Density and lattice parameter a of crystals of space group Fmmm that contain germanium

Each of the 7 crystals of space group Fmmm that contain germanium in the table has its density and lattice parameter a listed, as calculated with MACE-MPA-0 in MACE 0.3.16.

```
crystal,density (g/cm³),a (Å)
HfGeO4,3.288,5.9093
FeSiGe,6.465,4.9768
GeSn,6.658,5.4786
SiGeO4,2.310,5.4214
HfSiGe2Sn4O16,6.645,6.2070
Ti4Si3Ge,4.851,7.2365
ZrSi4GeSn2O16,5.269,5.8447
```

Knowing the density of a crystal in this table tells little about its lattice parameter a. Ti4Si3Ge tops the table in lattice parameter a with 7.2365 Å, while FeSiGe comes last with 4.9768 Å.